The following table holds results for 10 films that contain oxygen, namely their electron affinity and minimum direct gap. These were computed with r2SCAN in GPAW.

```
crystal	crystal structure	film	electron affinity (eV)	minimum direct gap (eV)
PdAs2O6(11-20)	P-31m	9.8 Å	6.3	0.45
SiGeO4(010)	Cmmm	6.1 Å	5.1	3.26
CdO(110)	zinc blende	9.0 Å	5.1	0.72
SnSiO4(010)	P2_12_12	7.4 Å	5.0	2.36
ZnCdO2(11-20)	P3m1	5.1 Å	4.5	1.38
TaNO(001)	C2/m	19.2 Å	4.2	2.24
Al4GeO8(001)	C2/m	15.2 Å	4.1	2.78
SiO2(110)	rutile	8.9 Å	3.6	4.51
CaWO4(101)	I4_1/a	9.5 Å	1.7	4.70
MgSiO3(0001)	R-3	4.6 Å	0.9	3.93
```

The electron affinity ranges from 0.9 eV for MgSiO3(0001) to 6.3 eV for PdAs2O6(11-20). As a general tendency, the electron affinity and the minimum direct gap move in opposite directions: crystals whose electron affinity is larger usually have a smaller minimum direct gap. This does not hold for SiGeO4(010) and TaNO(001). Although SiGeO4(010) has the larger electron affinity of the two (5.1 eV against 4.2 eV), its minimum direct gap is larger, at 3.26 eV against 2.24 eV.